# Mean nearest-neighbour distance and band gap for crystals of space group Immm that contain chlorine

The table lists the mean nearest-neighbour distance and band gap of 11 crystals of space group Immm that contain chlorine, calculated with PBEsol in VASP 6.6.1. The mean atomic mass is taken from the formula, not from any calculation.

| crystal | mean atomic mass (u) | mean nearest-neighbour distance (Å) | band gap (eV) |
|---|---|---|---|
| Rb2CdI3Cl | 100 | 3.05 | 1.874 |
| K4NaCl5 | 36 | 3.01 | 4.966 |
| Na5Br2Cl3 | 38 | 2.82 | 4.207 |
| Na3BrCl2 | 37 | 2.81 | 4.417 |
| Rb2CdICl3 | 74 | 2.80 | 2.386 |
| Na4AgCl5 | 38 | 2.76 | 2.587 |
| Ag5I2Cl3 | 90 | 2.76 | 0.614 |
| Ag5Br2Cl3 | 81 | 2.73 | 0.593 |
| Ba2Hf2SiCl5 | 84 | 2.70 | 0.000 |
| Sr2Hf2SiCl5 | 74 | 2.66 | 0.000 |
| Tl2BiAsCl8 | 81 | 2.63 | 1.204 |

The mean nearest-neighbour distance of Na3BrCl2 (2.81 Å) nearly matches that of Rb2CdICl3 (2.80 Å), while the band gap differs clearly, 4.417 eV against 2.386 eV. A larger mean nearest-neighbour distance tends to go with a larger band gap. Rb2CdI3Cl and Na3BrCl2 run against the tendency. Rb2CdI3Cl has the larger mean nearest-neighbour distance, 3.05 Å against 2.81 Å, yet the smaller band gap, 1.874 eV against 4.417 eV. The 4 crystals that contain sodium have a mean band gap of 4.044 eV, the others one of 0.953 eV. PBEsol usually gives band gaps below the measured values.